This section collects densities for 6 crystals that contain oxygen. The values are results of rev-vdW-DF2 calculations carried out with VASP 6.6.1. Unlike the other columns, the mean atomic mass is taken from the formula and not from the calculations.

| crystal | density (g/cm³) | mean atomic mass (u) |
|---|---|---|
| Al2O3 (R-3c) | 3.92 | 20.39 |
| V2O5 (Pmmn) | 3.43 | 25.98 |
| TiO (P4/mmm) | 3.28 | 31.93 |
| As2O3 (Fd-3m) | 4.06 | 39.57 |
| ZnO (wurtzite) | 5.58 | 40.69 |
| HgO (P6/mmm) | 8.86 | 108.29 |

The highest density in the table belongs to HgO, at 8.86 g/cm³, and the lowest to TiO, at 3.28 g/cm³. There is a general tendency for the mean atomic mass to be higher in crystals whose density is higher.

An exception is found in Al2O3 and TiO. The density is 3.92 g/cm³ for Al2O3 and 3.28 g/cm³ for TiO, so Al2O3 has the higher density, while its mean atomic mass, 20.39 u, is lower than that of TiO, 31.93 u. TiO is less dense than Al2O3 even though its atoms are heavier. The reason is that they take up more room, with a volume per atom of 16.2 Å³ against 8.6 Å³, and density is the mean atomic mass divided by the volume per atom.